### The Drude plasma energy, product of resistivity and mean free path, volume per atom and density of states near the Fermi level of crystals that contain niobium from calculation

We calculated the Drude plasma energy, product of resistivity and mean free path, volume per atom and density of states near the Fermi level of 10 crystals that contain niobium with r2SCAN, using the unnamed plane-wave code, and collected the results in the table below.

| crystal | Drude plasma energy (eV) | resistivity × mean free path (×10⁻¹⁶ Ω m²) | volume per atom (Å³) | DOS within 0.2 eV of the Fermi level (states/eV per atom) |
|---|---|---|---|---|
| NbSi2 (Fddd) | 3.69 | 21.16 | 14.7 | 0.27 |
| TiNbC2 (R-3m) | 5.93 | 9.78 | 10.7 | 0.30 |
| NbB2 (I4_1/amd) | 8.23 | 6.32 | 9.2 | 0.32 |
| NbRhIr2 (P4/mmm) | 5.64 | 11.47 | 14.7 | 0.38 |
| NbMo3 (P4/mmm) | 7.64 | 7.83 | 16.1 | 0.49 |
| NbMo3 (Fm-3m) | 7.77 | 6.96 | 16.1 | 0.51 |
| TiNbCN (Pmm2) | 3.80 | 11.48 | 10.8 | 0.65 |
| TiTaNbRu3 (P4mm) | 4.52 | 10.23 | 15.4 | 0.73 |
| HfTaNbRu3 (P4mm) | 4.27 | 10.65 | 16.1 | 0.78 |
| TaNb3 (Fm-3m) | 8.95 | 4.15 | 18.0 | 1.42 |

In general, a higher density of states near the Fermi level went together with a larger volume per atom, although not in every case. Against this tendency, the density of states near the Fermi level of NbB2 (0.32 states/eV per atom) exceeded that of NbSi2 (0.27 states/eV per atom), while the volume per atom of NbB2, at 9.2 Å³, was smaller than that of NbSi2, at 14.7 Å³.